Crystals with the cubic perovskite structure, volume per atom and band gap from calculation

Table contents: volume per atom and band gap of 12 crystals with the cubic perovskite structure, from WC calculations performed with SIESTA 5.4.2.

| crystal | volume per atom (Å³) | band gap (eV) |
|---|---|---|
| KTaO3 | 12.7 | 2.0 |
| KNbO3 | 12.7 | 1.4 |
| BaZrS3 | 24.6 | 0.3 |
| KSnI3 | 47.2 | 0.2 |
| LaCoO3 | 10.9 | 0.0 |
| SrRuO3 | 12.1 | 0.0 |
| NaZnH3 | 9.7 | 0.0 |
| NaHgH3 | 12.1 | 0.0 |
| TaAgO3 | 12.5 | 0.0 |
| BaGeO3 | 12.3 | 0.0 |
| YCuO3 | 10.5 | 0.0 |
| BaFeO3 | 11.9 | 0.0 |

Crystals with a larger band gap tend to have a larger volume per atom. For KTaO3 and KSnI3 the trend does not hold: KTaO3 has the larger band gap (2.0 eV, 0.2 eV for KSnI3), and its volume per atom of 12.7 Å³ is smaller than the 47.2 Å³ of KSnI3. Averaged over the 8 crystals that contain oxygen, the volume per atom is 11.9 Å³. The other crystals average 23.4 Å³.